## Computed lattice parameter b and lattice parameter a for a set of crystals of space group P1 that contain arsenic

Each row of the table corresponds to one of 16 crystals of space group P1 that contain arsenic and gives its lattice parameter b and lattice parameter a. The values were calculated with PBEsol using GPAW. These results do not establish that all of the crystals can be made. Some of them exist only on paper.

| crystal | b (Å) | a (Å) |
|---|---|---|
| GaAlAs2 | 7.7261 | 7.72 |
| Cd2Ge2Bi2AsP | 7.4616 | 7.27 |
| AlGa3In2Sb3As3 | 7.3962 | 6.02 |
| Al2Ga3InSb3As3 | 7.3152 | 5.96 |
| AlGa2In3As6 | 7.2003 | 7.20 |
| AlGa2In2As5 | 7.1361 | 5.84 |
| Na6AsPSe4S4 | 7.1236 | 7.09 |
| AlGaInAs3 | 7.1184 | 7.12 |
| Al3Ga2InAs6 | 7.0400 | 7.04 |
| Al3Ga4As7 | 6.9668 | 5.69 |
| KCrSbAsS7 | 6.6151 | 6.28 |
| Be2SiSnSb2As2 | 5.6850 | 5.68 |
| Ta2SbAsO8 | 5.5417 | 5.17 |
| Be2SiGeAs3P | 5.3084 | 5.30 |
| Be2SiGeAs2P2 | 5.2498 | 5.25 |
| Be2SiGeAsP3 | 5.1972 | 5.19 |

As a rule, though not without exceptions, the crystals whose lattice parameter a is larger are also those whose lattice parameter b is larger. One departure from this trend is AlGaInAs3: its lattice parameter a of 7.12 Å is larger than that of AlGa3In2Sb3As3 (6.02 Å), yet its lattice parameter b, 7.1184 Å, is smaller than the 7.3962 Å of AlGa3In2Sb3As3. Another case of this kind involves Na6AsPSe4S4 and Al2Ga3InSb3As3. With 7.09 Å, the lattice parameter a of Na6AsPSe4S4 is larger than the 5.96 Å found for Al2Ga3InSb3As3, and yet the lattice parameter b of Na6AsPSe4S4 (7.1236 Å) is smaller than that of Al2Ga3InSb3As3 (7.3152 Å). Of all entries, GaAlAs2 has the largest lattice parameter b, at 7.7261 Å, while Be2SiGeAsP3 has the smallest lattice parameter b, at 5.1972 Å. The mean lattice parameter b is 5.3601 Å among the 4 crystals that contain beryllium and 7.0534 Å among the rest.